Here 7 crystals of space group I-42d are listed with maximum zone-centre phonon frequency without LO shift, lattice parameter c, c-axis lattice thermal conductivity at 300 K and volume per atom. These values were calculated in the unnamed code with r2SCAN.

| crystal | max. phonon at Γ, no LO shift (cm⁻¹) | c (Å) | c-axis lattice thermal conductivity at 300 K (W/(m K)) | volume per atom (Å³) |
|---|---|---|---|---|
| BeGeAs2 | 542.5 | 10.8490 | 45.51 | 19.8 |
| GaAlP2 | 445.2 | 10.9357 | 45.07 | 20.4 |
| GaAgSe2 | 240.0 | 10.9983 | 0.92 | 24.9 |
| MgCdS2 | 349.6 | 11.5422 | 9.03 | 24.0 |
| Cd2SeS | 275.4 | 11.9984 | 9.03 | 27.1 |
| MgCdSe2 | 290.9 | 12.0935 | 6.29 | 27.5 |
| MgCdTe2 | 257.2 | 13.0406 | 5.58 | 34.5 |

The table shows a tendency. As the maximum zone-centre phonon frequency without LO shift grows, the c-axis lattice thermal conductivity at 300 K mostly grows as well. One exception is MgCdSe2. Its maximum zone-centre phonon frequency without LO shift of 290.9 cm⁻¹ exceeds the 275.4 cm⁻¹ of Cd2SeS. Its c-axis lattice thermal conductivity at 300 K, 6.29 W/(m K), is nevertheless lower than the 9.03 W/(m K) of Cd2SeS. The c-axis lattice thermal conductivity at 300 K falls steadily along MgCdS2 9.03 W/(m K), MgCdSe2 6.29 W/(m K), MgCdTe2 5.58 W/(m K). In this series one element moves down its group.